The table lists the minimum direct gaps of 11 crystals of three elements, calculated with LDA in SIESTA 5.4.2. The geometries used here were relaxed with PBE in a separate step. Unlike the other columns, the mean atomic mass needs no calculation and follows from the formula.

| crystal | structure | mean atomic mass (u) | minimum direct gap (eV) |
|---|---|---|---|
| MgCd2Te3 | P3m1 | 105.3 | 0.860 |
| Y6AlN7 | C2/m | 47.0 | 0.714 |
| TaAlO4 | C2/m | 45.3 | 4.225 |
| HfSiO4 | F-43m | 45.1 | 5.093 |
| Na3Ag2F5 | Immm | 38.0 | 1.186 |
| AlInO3 | R-3 | 38.0 | 2.521 |
| Al5As2P3 | R3m | 37.8 | 2.017 |
| ScGaO3 | R3c | 32.5 | 3.478 |
| Sc2ZnO4 | spinel | 31.3 | 2.926 |
| TiGeO4 | Cmmm | 30.7 | 1.032 |
| V3B3N8 | Pm | 21.2 | 0.756 |

Across the table the minimum direct gap ranges from 0.714 eV for Y6AlN7 to 5.093 eV for HfSiO4. The mean atomic mass and the minimum direct gap show no clear relation in this table.